The table lists the calculated electron affinity, ionisation energy and band gap of 9 films that contain germanium, obtained at the AM05 level with SIESTA. The structures used here had first been relaxed with PBEsol.

```
crystal,crystal structure,film,electron affinity (eV),ionisation energy (eV),band gap (eV)
ZrGeSeO3(001),–,"10 Å, Se at the surface",4.420,4.72,0.30
GeSn4Te4Se(11-20),R3m,4.3 Å,3.676,4.45,0.77
Ge2SnSe3(11-20),P3m1,4.0 Å,3.691,4.75,1.06
ZrGeSO3(001),–,"10 Å, S at the surface",4.675,5.74,1.06
Ge3TeSeS(11-20),P3m1,4.0 Å,3.808,4.89,1.09
Ge2PNO(010),Cc,12.4 Å,4.137,5.50,1.36
SiGe(110),C2/c,"9.9 Å, H-capped",3.217,4.61,1.39
SiGeSn2(11-20),R3m,"4.2 Å, H-capped",3.027,4.84,1.81
ZrGeO4(001),–,"10 Å, O at the surface",3.517,7.26,3.74
```

The band gap ranged from 0.30 eV for ZrGeSeO3(001) to 3.74 eV for ZrGeO4(001). Crystals with a larger band gap mostly had a smaller electron affinity. Not every pair followed this tendency. Ge2PNO(010) had the larger band gap (1.36 eV against 0.77 eV for GeSn4Te4Se(11-20)), yet its electron affinity was larger: 4.137 eV against 3.676 eV. For the 4 crystals that contain selenium, the average band gap was 0.81 eV. The remaining crystals averaged 1.87 eV.